In VASP 6.6.1, we ran PBE+D3(BJ) calculations on 18 point defects in crystals that contain selenium. The table holds the resulting change in volume per atom and distance to the site's neighbours.

| crystal | crystal structure | defect | change in volume (%) | mean distance to neighbours (Å) |
|---|---|---|---|---|
| MoSe2 | P6_3/mmc | Bi-doped, −3% biaxial strain in the (0001) plane, cell of 24 atoms | 2.48 | 2.78 |
| Pt3Se4S2 | P-3m1 | Sn-doped, cell of 36 atoms | 2.37 | 2.67 |
| PtSnSe2S2 | P3m1 | 16.7% Bi | 1.89 | 2.77 |
| WMoSeS3 | P3m1 | 25% Bi | 1.57 | 2.96 |
| In2SeS | P3m1 | 8.33% Bi | 1.03 | 2.93 |
| Sn2Te2SeS | P3m1 | 12.5% Bi | 0.88 | 2.83 |
| TaWSe2S2 | P3m1 | Sb-doped, cell of 36 atoms | -0.05 | 2.94 |
| VMoSeS3 | P3m1 | Sb-doped, cell of 24 atoms | -0.36 | 2.81 |
| BiSeI | Pnma | 12.5% As | -0.47 | 2.82 |
| PtSe2 | CdI2 type | P-doped, +1.6% biaxial strain in the (0001) plane, cell of 27 atoms | -0.66 | 2.42 |
| In6Te3Se2S | P3m1 | 5.56% Cd | -0.70 | 2.79 |
| Hf3Te2Se4 | P-3m1 | As-doped, cell of 36 atoms | -0.87 | 2.62 |
| GaIn7Se8 | Pm | 6.25% P | -0.88 | 2.51 |
| TiPtSnSe6 | P3m1 | As-doped, cell of 36 atoms | -1.05 | 2.67 |
| ZnPbSeS | P3m1 | In-doped, cell of 32 atoms | -1.09 | 2.65 |
| WMoSe4 | P-6m2 | N-doped, cell of 24 atoms | -1.32 | 2.00 |
| PtSeS | P2_1/m | 25% P | -4.00 | 2.40 |
| HfSe2 | CdI2 type | 25% P, −1% biaxial strain in the (0001) plane | -4.09 | 2.58 |

Of all crystals in the table, WMoSeS3 with 25% Bi has the largest distance to the site's neighbours (2.96 Å), and N-doped WMoSe4 has the smallest distance to the site's neighbours (2.00 Å). On the whole, the change in volume per atom rises with the distance to the site's neighbours: where the distance to the site's neighbours is larger, the change in volume per atom is mostly larger too. One exception is Sb-doped TaWSe2S2, whose distance to the site's neighbours of 2.94 Å is larger than the 2.78 Å of Bi-doped MoSe2, whilst its change in volume per atom, -0.05 %, is smaller than 2.48 %. If you split the table into the 10 crystals that contain sulfur and the rest, the mean distance to the site's neighbours is 2.77 Å for the first group and 2.55 Å for the second.